For 10 crystals of space group Pm, we calculated the formation energy and mean nearest-neighbour distance with MACE-MPA-0, using MACE. The results are collected in the following table. The column with the mean atomic mass needs no calculation, since the formula alone determines it.

| crystal | formation energy (eV/atom) | mean nearest-neighbour distance (Å) | mean atomic mass (u) |
|---|---|---|---|
| FeCo2Pd5 | 0.00 | 2.6094 | 88.2 |
| Al2In2As3P | -0.37 | 2.4916 | 67.4 |
| Ni5Pd3Si8 | -0.50 | 2.3291 | 52.3 |
| Al2GaInPN3 | -0.51 | 1.9656 | 38.9 |
| CoNi3Si4 | -0.53 | 2.2779 | 43.4 |
| Ti5NiPd2Si8 | -0.53 | 2.4496 | 46.0 |
| Ti7NiSi8 | -0.67 | 2.4449 | 38.7 |
| Si5SnN8 | -0.85 | 1.7585 | 26.5 |
| MgZn3S4 | -0.96 | 2.3672 | 43.6 |
| Mg3Zn5O8 | -2.00 | 1.9688 | 33.0 |

In most cases, the crystal with the higher mean atomic mass also has the larger mean nearest-neighbour distance. Ni5Pd3Si8 and Ti7NiSi8 go against this tendency. With a mean atomic mass of 52.3 u, Ni5Pd3Si8 is above Ti7NiSi8 (38.7 u), while the mean nearest-neighbour distance of Ni5Pd3Si8, 2.3291 Å, is smaller than that of Ti7NiSi8, 2.4449 Å. The largest mean nearest-neighbour distance in the table belongs to FeCo2Pd5, with 2.6094 Å, and the smallest to Si5SnN8, with 1.7585 Å. Al2GaInPN3 and Ti7NiSi8 have nearly the same mean atomic mass (38.9 u and 38.7 u), but clearly different values of the mean nearest-neighbour distance: 1.9656 Å and 2.4449 Å.